### Calculated density and maximum zone-centre phonon frequency without LO shift of crystals that contain platinum

For 7 crystals that contain platinum we calculated the density and maximum zone-centre phonon frequency without LO shift with r2SCAN, using the unnamed code. The results are collected in the table below.

```
crystal    structure  density (g/cm³)  max. phonon at Γ, no LO shift (cm⁻¹)
Au3Pt     Cu3Au type             19.3                                153.65
Pt3Rh     Cu3Au type             19.2                                203.29
Pd3Pt     Cu3Au type             14.3                                216.99
AlInPt6       P4/mmm             17.6                                243.32
AlCuPt2       I4/mmm             14.5                                281.94
Rb2PtCl6       Fm-3m              3.9                                338.24
BaPtSi3         I4mm              7.0                                349.46
```

- Au3Pt shows the highest density (19.3 g/cm³) and Rb2PtCl6 the lowest (3.9 g/cm³).
- The maximum zone-centre phonon frequency without LO shift broadly decreases as the density increases across the table.
- This tendency is not without exceptions. AlInPt6 has a higher density than Pd3Pt (17.6 g/cm³ against 14.3 g/cm³), yet its maximum zone-centre phonon frequency without LO shift is higher (243.32 cm⁻¹ against 216.99 cm⁻¹).